Computed formation energy and volume per atom, crystals of four elements

For 10 crystals of four elements I calculated the formation energy and volume per atom with AM05, using SIESTA. The results are in the table.

| crystal | formation energy (eV/atom) | volume per atom (Å³) |
|---|---|---|
| AlGaInAs3 (P3m1) | −0.307 | 24.941 |
| Li4SiGeS6 (P1) | −1.034 | 20.067 |
| YAgTeS (Pmm2) | −1.056 | 24.853 |
| LiTi4CuS8 (F-43m) | −1.359 | 17.731 |
| ScIn2Cu3O6 (C2/m) | −1.475 | 13.552 |
| SrZnNF (P4/nmm) | −1.734 | 14.127 |
| KNaTiO3 (C2/c) | −2.534 | 14.515 |
| Zr2SiGeO8 (I-4) | −2.831 | 10.161 |
| BaSr2Nb3O9 (P-3m1) | −3.048 | 13.213 |
| Ba2TiNbO6 (Fm-3m) | −3.155 | 13.149 |

AlGaInAs3 has the highest formation energy in the table, −0.307 eV/atom, and Ba2TiNbO6 has the lowest formation energy, −3.155 eV/atom. On the whole, the formation energy is higher where the volume per atom is larger.

One pair that does not fit is KNaTiO3 (volume per atom 14.515 Å³, formation energy −2.534 eV/atom) and ScIn2Cu3O6 (volume per atom 13.552 Å³, formation energy −1.475 eV/atom). The volume per atom of KNaTiO3 is larger, and still its formation energy is lower. Taking only the 5 crystals that contain oxygen, I get a mean formation energy of −2.609 eV/atom, against −1.098 eV/atom for all other entries.